## Maximum atomic spin moment, density of states near the Fermi level and degree of spin polarisation near the Fermi level of crystals of four elements

This page collects maximum atomic spin moment, density of states near the Fermi level and degree of spin polarisation near the Fermi level for 18 crystals of four elements. All values come from RPBE calculations in SIESTA. A relaxation with PBEsol provides the crystal structures for these calculations.

| crystal | structure | max. spin moment of an atom (μB) | DOS within 0.2 eV of the Fermi level (states/eV per atom) | degree of spin polarisation (%) |
|---|---|---|---|---|
| Ca2MnNiO6 | P4/mmm | 2.234 | 0.7 | 52.32 |
| MnSnBiN | P3m1 | 3.955 | 0.5 | 2.63 |
| VIn2CS | P-6m2 | 0.773 | 0.6 | 49.49 |
| MnAlFePt | F-43m | 3.075 | 0.6 | 77.25 |
| Na2VCS | P-6m2 | 1.325 | 0.6 | 34.44 |
| MnFe3Ni2Pt2 | Pmmm | 3.201 | 0.9 | 45.84 |
| MnFe3Pd2Pt2 | Pmmm | 3.321 | 0.9 | 52.07 |
| MnFe3Co2Pt2 | Pmmm | 3.158 | 0.9 | 35.77 |
| VMnPb2O6 | Pmm2 | 3.309 | 0.2 | 13.35 |
| Ba2CoHgO4 | P4/mmm | 1.690 | 0.3 | 55.50 |
| AlRuBi2O6 | R-3 | 0.697 | 0.4 | 89.65 |
| Y2Mn2AlSb | Amm2 | 3.232 | 1.2 | 28.21 |
| Y2V2AlSb | Amm2 | 1.799 | 0.8 | 2.95 |
| Rb2VCS | P-6m2 | 1.567 | 0.6 | 57.05 |
| MnSnAsN | P3m1 | 3.040 | 0.3 | 5.86 |
| HfRuSn2O6 | P4/mmm | 0.871 | 0.4 | 2.90 |
| Sr2NiMoSe6 | Fm-3m | 1.097 | 0.8 | 17.84 |
| LaCoAgGe2 | I-4m2 | 1.247 | 0.7 | 44.91 |

Of all crystals in the table, MnSnBiN has the largest maximum atomic spin moment (3.955 μB) and AlRuBi2O6 the smallest (0.697 μB). We find no clear link between maximum atomic spin moment and density of states near the Fermi level in these data. For the 9 crystals that contain manganese, the mean maximum atomic spin moment is 3.169 μB. For all others it is 1.230 μB.